Below are the band gaps of 11 crystals that contain sodium. They were calculated, not measured. The method was WC, and the program was Quantum ESPRESSO 7.5. The crystal structures had been relaxed with PBEsol before these calculations. Unlike the other columns, the mean atomic mass is fixed by the formula.

```
crystal       structure  band gap (eV)  mean atomic mass (u)
NaAgBi2O6            R3            0.0                 64.48
NaTi2SbC         P4/mmm            0.0                 50.50
NaAgCl2          P4/mmm            1.1                 50.44
NaMoO2             R-3m            0.0                 37.73
Na3BrCl2           Immm            4.4                 36.63
NaNbO3             Pnma            2.0                 32.78
NaNbO3              R3m            2.3                 32.78
Na3Li3Br2Cl4       C2/m            4.8                 32.62
NaLi7HfO6            P1            4.8                 23.07
NaLi5S3            Imm2            3.3                 17.10
Na2ScH4ClO4      P4/nmm            4.5                 16.20
```

Taken together, the 3 crystals that contain lithium average 4.3 eV in band gap. The remaining crystals average 1.8 eV. The table shows a tendency. A larger band gap usually comes with a lower mean atomic mass. Na3Li3Br2Cl4 does not fit this pattern when set beside NaLi5S3. Its band gap is larger, 4.8 eV against 3.3 eV. Its mean atomic mass is higher, 32.62 u against 17.10 u.

Band gaps calculated with WC are usually smaller than measured ones.